The table lists the minimum direct gap and effective electron mass of 9 crystals of three elements, which we calculate with PBEsol in Quantum ESPRESSO 7.5. Unlike the other columns, the mean atomic mass results from the formula alone.

```
crystal	structure	minimum direct gap (eV)	electron mass (mₑ)	mean atomic mass (u)
CaPdF4	I4/mcm	0.998	1.63	37
Hf2Ti3O10	C2/m	1.616	1.17	44
PtGeO3	Cc	0.704	0.78	63
SrTiO3	P4mm	2.280	0.55	37
Si5PbN8	Pm	1.661	0.55	33
SiGeO4	P2	4.124	0.50	27
Na3AgS2	Ibam	2.525	0.38	40
YInN2	Cm	1.326	0.17	58
ScIn3N4	Pc	0.854	0.16	56
```

The effective electron mass does not follow the mean atomic mass in any clear way across these crystals. CaPdF4 has the largest effective electron mass in the table (1.63 mₑ), and ScIn3N4 has the smallest effective electron mass (0.16 mₑ).